# Calculated substitution energy, change in volume per atom and distance to the site's neighbours of gallium-doped crystals that contain nitrogen

Listed here are the substitution energy, change in volume per atom and distance to the site's neighbours of 20 gallium-doped crystals that contain nitrogen, as obtained from PBEsol calculations run in VASP.

```
crystal,crystal structure,defect,substitution energy (eV),change in volume (%),mean distance to neighbours (Å)
Al2In4PN5,Cm,"Ga-doped, cell of 24 atoms",1.37,0.6,2.017
YSc5N6,P2/m,"Ga-doped, cell of 24 atoms",4.32,-1.0,2.229
B2PN,R3m,"Ga-doped, cell of 52 atoms",4.35,2.7,1.857
Ca2ZnN2,I4/mmm,"Ga-doped, cell of 25 atoms",0.18,-0.2,1.784
Al2InN3,P3m1,"Ga-doped, cell of 36 atoms",1.72,0.4,1.983
BN,zinc blende,"Ga-doped, cell of 54 atoms",4.82,3.1,1.784
InN,wurtzite,"Ga-doped, cell of 36 atoms",-0.90,-1.6,1.985
Sc3Ta3Al2N2,Amm2,"Ga-doped, cell of 30 atoms",-0.60,-0.4,2.942
SiGe4SnN8,C2/m,"Ga-doped, cell of 28 atoms",0.54,0.6,1.959
YScInN3,P3m1,"Ga-doped, cell of 24 atoms",-0.15,-1.9,2.259
Mg2AlIN2,I-4m2,"Ga-doped, cell of 30 atoms",2.08,0.0,1.997
Al2PN,P3m1,"Ga-doped, −0.5% biaxial strain in the (0001) plane, cell of 36 atoms",1.21,0.1,2.119
HfN,rock salt,"Ga-doped, cell of 32 atoms",4.49,-0.6,2.173
AlN,P6_3/mmc,"Ga-doped, cell of 32 atoms",2.29,0.9,2.018
YSc2N3,Immm,"Ga-doped, cell of 30 atoms",4.37,-0.6,2.305
ScZr2InN4,R3m,"Ga-doped, cell of 32 atoms",-0.41,-1.4,2.234
SiGe5N8,R-3m,"Ga-doped, cell of 28 atoms",0.81,0.7,1.928
Si2N2O,Cmc2_1,"Ga-doped, cell of 30 atoms",4.21,2.5,1.863
AlIn3PN3,P3m1,"Ga-doped, cell of 32 atoms",-0.80,-2.0,1.998
Si3Sn3N8,P-6,"Ga-doped, cell of 28 atoms",3.08,2.3,1.918
```

Two crystals of nearly equal distance to the site's neighbours, Ga-doped Al2InN3 at 1.983 Å and Ga-doped AlIn3PN3 at 1.998 Å, have a clearly different change in volume per atom, namely 0.4 % and −2.0 %. As a rule, the change in volume per atom is smaller where the distance to the site's neighbours is larger, though the rule is not strict. The tendency does not hold for Ga-doped Sc3Ta3Al2N2 and Ga-doped AlIn3PN3. With 2.942 Å against 1.998 Å, Ga-doped Sc3Ta3Al2N2 has the larger distance to the site's neighbours, but with −0.4 % against −2.0 %, its change in volume per atom is larger. Another such case is Ga-doped AlN compared with Ga-doped Ca2ZnN2. The distance to the site's neighbours of Ga-doped AlN, 2.018 Å, is larger than the 1.784 Å found for Ga-doped Ca2ZnN2, yet the change in volume per atom of Ga-doped AlN (0.9 %) is larger than that of Ga-doped Ca2ZnN2 (−0.2 %). If we separate the 5 crystals that contain scandium from the rest, their mean distance to the site's neighbours is 2.394 Å, against 1.959 Å for the rest. For the defects, two conventions apply: they are neutral, and atoms are exchanged with the pure elements.